## Table of band gap and effective electron mass for crystals that contain oxygen

The table lists band gap and effective electron mass for 9 crystals that contain oxygen, all calculated at the PW91 level with FLEUR MaX-R8.1. Geometries come from an earlier relaxation with r2SCAN.

| crystal | band gap (eV) | electron mass (mₑ) |
|---|---|---|
| MgZrO3 (cubic perovskite) | 0.8 | 0.250 |
| ZrTiSn2O6 (Fm-3m) | 1.8 | 0.251 |
| BaHfSO2 (P4/mmm) | 2.1 | 0.402 |
| PbZrO3 (cubic perovskite) | 2.4 | 0.277 |
| BaSrO4 (P4/mmm) | 2.6 | 0.590 |
| BaZrO3 (cubic perovskite) | 3.2 | 0.505 |
| CaZrO3 (cubic perovskite) | 3.3 | 0.521 |
| SrZrO3 (cubic perovskite) | 3.4 | 0.504 |
| La2ScAlO6 (I4/m) | 3.6 | 0.730 |

The band gap ranges from 0.8 eV for MgZrO3 to 3.6 eV for La2ScAlO6. Sorting by band gap puts the crystals roughly, but not strictly, in order of rising effective electron mass. Compare SrZrO3 with BaSrO4. The band gap of SrZrO3 is 3.4 eV, that of BaSrO4 2.6 eV, and yet the effective electron mass of SrZrO3 (0.504 mₑ) is smaller than that of BaSrO4 (0.590 mₑ). Down one group of the periodic table the band gap changes direction along the way: MgZrO3 0.8 eV, CaZrO3 3.3 eV, SrZrO3 3.4 eV, BaZrO3 3.2 eV. With PW91, calculated band gaps usually come out smaller than measured values. Calculations of this kind do not show whether all of these crystals can be made. Some exist only on paper.